Point defects in crystals that contain cobalt: distance to the site's neighbours and change in volume per atom

Here we have calculated the distance to the site's neighbours and change in volume per atom for 15 point defects in crystals that contain cobalt, using r2SCAN+rVV10 as the method and the unnamed code as the program, and collected the results in a table.

```
crystal      crystal structure                      defect  mean distance to neighbours (Å)  change in volume (%)
Co3IrSi4                    R3  Cu-doped, cell of 32 atoms                            2.547                  −0.8
TaAlCoRu                  P4mm  Ni-doped, cell of 32 atoms                            2.787                  −0.7
CoNi3Si2Ge2                 Pm                    12.5% Ga                            2.397                  −0.1
Ti4Co7Ge6                Im-3m  As-doped, cell of 34 atoms                            2.335                   0.1
MnCo2Si                Heusler  Ga-doped, cell of 32 atoms                            2.461                   0.5
V7Co                     Im-3m  Mo-doped, cell of 32 atoms                            2.555                   0.6
CoSi                     P2_13  Fe-doped, cell of 32 atoms                            2.531                   0.8
Hf4Co7Ge6                Im-3m  Ir-doped, cell of 34 atoms                            2.531                   1.0
CoPtO2                    R-3m                      25% Ni                            1.946                   1.0
Al4CoNi3                P4/mmm  Au-doped, cell of 64 atoms                            2.580                   1.2
CoNiGe2                 Pmc2_1                      25% Li                            2.584                   1.5
CoNiCu2                     Cm  Ir-doped, cell of 24 atoms                            2.534                   1.6
TiCo2              cubic Laves  Pt-doped, cell of 24 atoms                            2.430                   2.4
Co2SiGe                   P2_1                    12.5% Sb                            2.672                   2.8
Co3Si                 P6_3/mmc  Al-doped, cell of 24 atoms                            2.487                   5.3
```

It is worth checking whether the distance to the site's neighbours and the change in volume per atom are related, but in this table there is no clear connection between them. Of all the crystals listed, Ni-doped TaAlCoRu has the largest distance to the site's neighbours (2.787 Å) and CoPtO2 with 25% Ni the smallest (1.946 Å).